For 19 crystals of space group Pmc2_1 we list here the mean nearest-neighbour distance and minimum direct gap, which were obtained from calculations with PBEsol, carried out in VASP 6.6.1.

| crystal | mean nearest-neighbour distance (Å) | minimum direct gap (eV) |
|---|---|---|
| Cd2SeS | 2.555 | 0.76 |
| GePbSeS | 2.532 | 0.91 |
| ZnCdSeS | 2.418 | 0.95 |
| ZnCdGeO4 | 1.981 | 0.96 |
| Cd2AgBiO4 | 2.162 | 0.97 |
| AlGaAsP | 2.382 | 1.20 |
| YGaN2 | 2.018 | 1.30 |
| AlInP2 | 2.408 | 1.59 |
| ZnBeTe2 | 2.480 | 1.85 |
| LiTeH | 2.054 | 1.86 |
| MgZnO2 | 1.968 | 2.02 |
| NbGaO4 | 1.832 | 2.08 |
| CdTiO3 | 1.984 | 2.37 |
| LiHSe | 1.853 | 2.48 |
| GaAlN2 | 1.905 | 2.98 |
| MgAlNO | 1.886 | 3.14 |
| LiHS | 1.726 | 3.31 |
| TiSiO4 | 1.683 | 3.74 |
| ZrSiO4 | 1.754 | 4.86 |

The minimum direct gap and the mean nearest-neighbour distance tend to run in opposite directions: where the minimum direct gap is larger, the mean nearest-neighbour distance is mostly smaller. A departure from this tendency is seen for ZnBeTe2 and ZnCdGeO4. Of the two, ZnBeTe2 has the larger minimum direct gap, 1.85 eV compared with 0.96 eV, whereas its mean nearest-neighbour distance, 2.480 Å, is larger than the 1.981 Å of ZnCdGeO4. The mean nearest-neighbour distances range from 1.683 Å for TiSiO4 up to 2.555 Å for Cd2SeS.